### Debye temperature and mean nearest-neighbour distance of crystals of space group R-3m

For 9 crystals of space group R-3m, we collect here the Debye temperature and mean nearest-neighbour distance as obtained from MACE-MPA-0 calculations carried out in MACE.

| crystal | elastic Debye temperature (K) | mean nearest-neighbour distance (Å) |
|---|---|---|
| MgAl | 410 | 2.97 |
| Y4CdAgHg2 | 207 | 3.17 |
| AlNiCu2 | 411 | 2.55 |
| Ge3Sn3As8 | 159 | 2.60 |
| Mn2GaCo4Sn | 430 | 2.47 |
| Li2NbFe3O8 | 522 | 2.03 |
| ZrVN2 | 582 | 2.15 |
| Cs5AuSb2 | 101 | 3.44 |
| TaNbAl2Fe4 | 532 | 2.56 |

The Debye temperature and the mean nearest-neighbour distance broadly move in opposite directions: where the Debye temperature is higher, the mean nearest-neighbour distance is usually smaller. Among the departures from this tendency is TaNbAl2Fe4. Its Debye temperature of 532 K exceeds the 430 K of Mn2GaCo4Sn, whereas its mean nearest-neighbour distance (2.56 Å) is larger than the 2.47 Å found for Mn2GaCo4Sn. Among these crystals, Cs5AuSb2 has the largest mean nearest-neighbour distance, at 3.44 Å, while Li2NbFe3O8 has the smallest, at 2.03 Å.